**Point defects in crystals that contain zirconium: distance to the site's neighbours and change in volume per atom**

The table below lists the distance to the site's neighbours and change in volume per atom of 15 point defects in crystals that contain zirconium, calculated with PBE+D3(BJ) in the unnamed plane-wave code.

| crystal | crystal structure | defect | mean distance to neighbours (Å) | change in volume (%) |
|---|---|---|---|---|
| Zr2TeS3 | P3m1 | 16.7% P, +3% biaxial strain in the (0001) plane | 2.5693 | -4.1 |
| Zr2Sn2Se5S3 | Cm | P-doped, cell of 24 atoms | 2.5975 | -1.7 |
| ZrS2 | CdI2 type | P-doped, cell of 27 atoms | 2.5825 | -1.6 |
| Zr3Se4S2 | P-3m1 | P-doped, cell of 36 atoms | 2.5488 | -1.0 |
| ZrHfS4 | P-3m1 | Nb-doped, cell of 54 atoms | 2.4836 | -1.0 |
| ZrHfSe2S2 | P3m1 | As-doped, +2.4% biaxial strain in the (0001) plane, cell of 24 atoms | 2.6577 | -0.9 |
| ZrHfTe2Se2 | P3m1 | As-doped, cell of 24 atoms | 2.6232 | -0.9 |
| Zr2Hf3Se10 | P-3m1 | Sb-doped, cell of 45 atoms | 2.8851 | -0.5 |
| Zr3Te5S | P3m1 | Bi-doped, cell of 36 atoms | 3.0343 | -0.5 |
| Zr3TiSe7S | P3m1 | Sb-doped, cell of 36 atoms | 2.9274 | -0.4 |
| ZrMoS4 | P-6m2 | P-doped, −1.6% biaxial strain in the (0001) plane, cell of 24 atoms | 2.5934 | -0.1 |
| ZrHfTe2S2 | P3m1 | 12.5% I | 2.9372 | 0.2 |
| Zr2TeSe2S | P3m1 | As-doped, cell of 36 atoms | 2.6394 | 0.6 |
| ZrSn2SeS5 | P3m1 | 20% As | 2.8237 | 0.8 |
| ZrTi2Se5S | P3m1 | 20% Bi | 3.0265 | 4.0 |

There is a general tendency for the distance to the site's neighbours to rise with the change in volume per atom: a larger change in volume per atom mostly goes with a larger distance to the site's neighbours. ZrSn2SeS5 with 20% As and Bi-doped Zr3Te5S go against this tendency. The change in volume per atom is larger for ZrSn2SeS5 with 20% As (0.8 %) than for Bi-doped Zr3Te5S (-0.5 %), whereas the distance to the site's neighbours of ZrSn2SeS5 with 20% As, 2.8237 Å, is smaller than that of Bi-doped Zr3Te5S, 3.0343 Å. The same is true of P-doped ZrMoS4 and As-doped ZrHfSe2S2. With a change in volume per atom of -0.1 %, P-doped ZrMoS4 sits above As-doped ZrHfSe2S2 at -0.9 %, yet the distance to the site's neighbours of P-doped ZrMoS4 (2.5934 Å) is smaller than that of As-doped ZrHfSe2S2 (2.6577 Å). Of the crystals in the table, Bi-doped Zr3Te5S has the largest distance to the site's neighbours (3.0343 Å) and Nb-doped ZrHfS4 the smallest distance to the site's neighbours (2.4836 Å).